The following table collects calculated maximum gap near the Fermi level, distance to the site's neighbours and change in volume per atom for 14 point defects in crystals that contain silicon. We obtain them with PBE in VASP.

| crystal | crystal structure | defect | max. gap near the Fermi level (eV) | mean distance to neighbours (Å) | change in volume (%) |
|---|---|---|---|---|---|
| SnSiO4 | C222_1 | Nb-doped, cell of 24 atoms | 2.798 | 1.853 | 7.1 |
| Si2GeN4 | Imma | Bi-doped, cell of 28 atoms | 0.496 | 2.200 | 5.6 |
| ZrSiC2 | P3m1 | La-doped, cell of 32 atoms | 0.506 | 2.363 | 2.3 |
| Si3Ge2 | Cm | Sb-doped, cell of 30 atoms | 0.517 | 2.627 | 1.9 |
| SiO2 | P4_2/mnm | Al-doped, cell of 24 atoms | 5.067 | 1.872 | 1.7 |
| Si3Ge3N8 | Pm | 6.25% C | 1.886 | 1.840 | 1.4 |
| Mg2SiSnN4 | I-4 | C-doped, cell of 32 atoms | 1.025 | 1.854 | 1.1 |
| ZnSiN2 | P3m1 | Sb-doped, +1.2% biaxial strain in the (0001) plane, cell of 36 atoms | 0.695 | 1.975 | 0.8 |
| Si5Ge | P2/m | As-doped, cell of 24 atoms | 0.212 | 2.468 | 0.3 |
| Si7Ge3 | R3m | As-doped, cell of 30 atoms | 0.419 | 2.450 | -0.1 |
| SiC | I-4m2 | 6.25% B, +1% biaxial strain in the (001) plane | 1.046 | 1.769 | -1.3 |
| ZrPtSi | half-Heusler | V-doped, cell of 24 atoms | 0.733 | 2.546 | -1.6 |
| Si3N4 | I-43d | B-doped, cell of 28 atoms | 3.657 | 1.614 | -2.5 |
| Zn2SiO4 | I-42d | B-doped, cell of 28 atoms | 2.464 | 1.493 | -3.0 |

The distance to the site's neighbours and the maximum gap near the Fermi level tend to move in opposite directions: a larger distance to the site's neighbours usually comes with a smaller maximum gap near the Fermi level. The tendency does not hold for Al-doped SiO2 and SiC with 6.25% B. Although Al-doped SiO2 has a larger distance to the site's neighbours (1.872 Å against 1.769 Å), its maximum gap near the Fermi level is larger than that of SiC with 6.25% B (5.067 eV against 1.046 eV). Compare Nb-doped SnSiO4 and Al-doped SiO2: the distance to the site's neighbours is 1.853 Å and 1.872 Å, nearly equal, while the maximum gap near the Fermi level is 2.798 eV and 5.067 eV.